Density of states near the Fermi level and volume per atom across crystals with the hcp structure

The table below lists 9 crystals with the hcp structure with their density of states near the Fermi level and volume per atom, all of them calculated with LDA in ABINIT 10.8.3.

<table>
<tr><th>crystal</th><th>DOS within 0.2 eV of the Fermi level (states/eV per atom)</th><th>volume per atom (Å³)</th></tr>
<tr><td>Li</td><td>0.49</td><td>19.016</td></tr>
<tr><td>Ta</td><td>1.21</td><td>17.548</td></tr>
<tr><td>Ti</td><td>1.06</td><td>16.121</td></tr>
<tr><td>Tl</td><td>0.39</td><td>27.291</td></tr>
<tr><td>Hf</td><td>0.81</td><td>20.595</td></tr>
<tr><td>Al</td><td>0.40</td><td>15.883</td></tr>
<tr><td>Zr</td><td>1.04</td><td>21.804</td></tr>
<tr><td>Ag</td><td>0.29</td><td>16.063</td></tr>
<tr><td>Ir</td><td>1.11</td><td>13.874</td></tr>
</table>

Ta comes out with the highest density of states near the Fermi level in the table, 1.21 states/eV per atom, while Ag has the lowest, 0.29 states/eV per atom. In this table the density of states near the Fermi level and the volume per atom don't show any clear relation to each other. The density of states near the Fermi level of Ti is 1.06 states/eV per atom and that of Zr is 1.04 states/eV per atom, about the same. Their volumes per atom, though, come out quite different: 16.121 Å³ and 21.804 Å³.